Crystals of space group Pnma that contain silicon: volume per atom and formation energy

Below are the calculated volume per atom and formation energy of 12 crystals of space group Pnma that contain silicon. The calculations used SevenNet-0 as implemented in SevenNet 0.13.0. The mean atomic mass depends only on the formula of a crystal and is therefore not part of the calculated results.

```
crystal  volume per atom (Å³)  formation energy (eV/atom)  mean atomic mass (u)
RhSi                    14.00                      −0.845                  65.5
Pt2Si                   15.16                      −0.645                 139.4
Sr3SiO                  26.18                      −1.350                  61.4
HfSi                    17.21                      −0.846                 103.3
Ca2SiO4                 14.14                      −3.117                  24.6
TiNiSi                  13.22                      −0.885                  44.9
Al2SiO5                 10.71                      −2.971                  20.3
IrSi                    14.63                      −0.720                 110.2
MgSiO3                   8.38                      −2.631                  20.1
Ni2Si                   10.94                      −0.565                  48.5
NiSi                    12.18                      −0.516                  43.4
PtSi                    15.43                      −0.674                 111.6
```

The volume per atom ranges from 8.38 Å³ for MgSiO3 to 26.18 Å³ for Sr3SiO. Crystals with a higher mean atomic mass tend to have a larger volume per atom as well, though not in every case. The comparison of Pt2Si with Sr3SiO runs against the tendency: the mean atomic mass of Pt2Si is higher (139.4 u against 61.4 u), whereas its volume per atom is smaller (15.16 Å³ against 26.18 Å³). The same kind of deviation appears for Ni2Si and Ca2SiO4. With 48.5 u, Ni2Si has the higher mean atomic mass of the two (against 24.6 u for Ca2SiO4), and yet its volume per atom of 10.94 Å³ is smaller than the value of 14.14 Å³ for Ca2SiO4.